This table covers 8 films that contain arsenic. Their surface energy, work function and density of states near the Fermi level were calculated in GPAW 26.7.0 at the r2SCAN level.

\begin{tabular}{lrrrrr}
\hline
crystal & crystal structure & film & surface energy (J/m²) & work function (eV) & DOS within 0.2 eV of the Fermi level (states/eV per atom) \\
\hline
V2AsC(11-20) & P6\_3/mmc & 7.7 Å & 2.28 & 4.6 & 0.802 \\
ZrCuSiAs(100) & P4/nmm & 3.6 Å & 1.50 & 4.8 & 0.404 \\
NiAs2(100) & Pnnm & 9.5 Å & 1.35 & 4.9 & 0.283 \\
MoAs2(100) & C2/m & 3.9 Å & 1.21 & 4.5 & 0.667 \\
LiRh2As(110) & Heusler & 8.3 Å & 1.03 & 4.0 & 0.516 \\
BaPdAs(11-20) & P-6m2 & 8.6 Å & 0.84 & 3.2 & 0.691 \\
In2AsP(11-20) & R-3m & 5.9 Å & 0.78 & 4.7 & 0.701 \\
Cu2As(100) & P4/nmm & 3.8 Å & 0.77 & 5.0 & 0.879 \\
\hline
\end{tabular}

The largest work function in the table belongs to Cu2As(100) (5.0 eV), the smallest to BaPdAs(11-20) (3.2 eV). No clear link between work function and density of states near the Fermi level appears in these data.